Comparing band gap, effective hole mass, volume per atom and effective electron mass across crystals that contain zinc

Below are 12 crystals that contain zinc. Their band gap, effective hole mass, volume per atom and effective electron mass come from calculations with PBE+D3(BJ), run in CP2K.

| crystal | structure | band gap (eV) | hole mass (mₑ) | volume per atom (Å³) | electron mass (mₑ) |
|---|---|---|---|---|---|
| MgZn3Si4N8 | P1 | 3.4 | 1.127 | 10.5 | 0.347 |
| MgZn4Se4S | Imm2 | 1.5 | 0.304 | 22.8 | 0.122 |
| ZnTe | P6_3mc | 1.3 | 0.218 | 28.6 | 0.088 |
| Zn4SiGeSn2N8 | P1 | 1.3 | 0.478 | 12.3 | 0.158 |
| K2ZnCdO3 | P2_1 | 1.0 | 0.751 | 16.8 | 0.228 |
| Zn2GeSnN4 | Pc | 0.9 | 0.316 | 12.7 | 0.112 |
| K4ZnCd3O6 | P1 | 0.8 | 0.687 | 17.7 | 0.208 |
| Zn5Te2Se3 | Imm2 | 0.8 | 0.393 | 25.1 | 0.087 |
| Zn3CdTe2Se2 | Cmm2 | 0.8 | 0.183 | 27.1 | 0.078 |
| SrCa3Zn2N4 | Amm2 | 0.7 | 0.767 | 16.6 | 1.279 |
| Zn3Te2Se | P3m1 | 0.6 | 0.213 | 26.7 | 0.093 |
| ZnPbO2 | P4/nmm | 0.4 | 0.768 | 18.1 | 0.225 |

For the volume per atom, the two ends of the range are ZnTe and MgZn3Si4N8. ZnTe sits at the top with 28.6 Å³, and MgZn3Si4N8 sits at the bottom with 10.5 Å³. Compare the columns for volume per atom and effective electron mass. Where the volume per atom is larger, the effective electron mass is mostly smaller. The tendency does not hold everywhere. Take ZnPbO2 and Zn2GeSnN4. The volume per atom of ZnPbO2 is 18.1 Å³ and that of Zn2GeSnN4 is 12.7 Å³, so ZnPbO2 has the larger volume per atom. Even so, the effective electron mass of ZnPbO2 is larger than that of Zn2GeSnN4, 0.225 mₑ compared with 0.112 mₑ. K2ZnCdO3 and SrCa3Zn2N4 have nearly the same volume per atom, 16.8 Å³ and 16.6 Å³. Their values of effective electron mass, however, differ clearly: 0.228 mₑ against 1.279 mₑ. For the volume per atom, a mean of 26.9 Å³ holds for the 4 crystals that contain tellurium, and a mean of 15.9 Å³ for the others.